This section collects densities for 14 crystals of space group P-62m. The values are results of PBE calculations carried out with the unnamed plane-wave code. Note on the table: the mean atomic mass follows from the formula and is not an output of the calculations.

```
crystal	mean atomic mass (u)	density (g/cm³)
SrRe3	161.56	14.32
Rh5Ir	117.80	13.84
Co2Ru	72.98	10.22
Mo4C3	59.98	8.31
Nb3B5	41.60	6.79
LiTa2O5	56.10	6.62
NaPd	64.70	5.68
RbZr2	89.31	5.21
Zn2S	54.27	5.10
LuZrBr6	93.20	3.74
Al3B2As	29.58	2.87
Sr3CuH2	54.74	2.59
Al3H2	16.59	1.87
Li3F	9.95	1.08
```

Of all entries, Li3F shows the lowest density, 1.08 g/cm³, and SrRe3 the highest, 14.32 g/cm³. There is a general tendency for the density to be higher in crystals whose mean atomic mass is higher. Against this trend, LuZrBr6 has a higher mean atomic mass than Nb3B5 (93.20 u versus 41.60 u), and still the density of LuZrBr6 is lower: 3.74 g/cm³ against 6.79 g/cm³. The lower density of LuZrBr6 comes entirely from the room its atoms occupy. Its volume per atom is 41.38 Å³, whereas that of Nb3B5 is 10.18 Å³, and this more than offsets the heavier atoms of LuZrBr6, because density is mean atomic mass divided by volume per atom.